Crystals of space group Cmmm, computed mean nearest-neighbour distance and density

Calculations with SevenNet-l3i5 in SevenNet gave mean nearest-neighbour distance and density for 8 crystals of space group Cmmm. The results are listed below. The mean atomic mass comes from the formula, not from the calculations. Whether all these crystals can be made is not shown by this kind of calculation. Some are known only on paper.

```
crystal	mean atomic mass (u)	mean nearest-neighbour distance (Å)	density (g/cm³)
In4As3N	87.3	2.650	6.9
Al8CoRh2IrRu4	67.3	2.583	8.3
Fe2Ni9Pt	69.6	2.466	10.2
La4MgZnO8	55.2	2.140	6.6
ZrHfO4	55.6	2.104	7.1
TaBiO4	75.7	2.056	8.6
MgNiF4	26.5	2.019	3.8
ZrSiGe2O8	32.7	1.886	5.3
```

Sorted by mean nearest-neighbour distance, the crystals show a mostly rising mean atomic mass. A crystal with a larger mean nearest-neighbour distance usually has a higher mean atomic mass. Compare Al8CoRh2IrRu4 and TaBiO4. For Al8CoRh2IrRu4, the mean nearest-neighbour distance is 2.583 Å, for TaBiO4 it is 2.056 Å. So the mean nearest-neighbour distance of Al8CoRh2IrRu4 is larger. But the mean atomic mass of Al8CoRh2IrRu4, 67.3 u, is lower than that of TaBiO4, 75.7 u.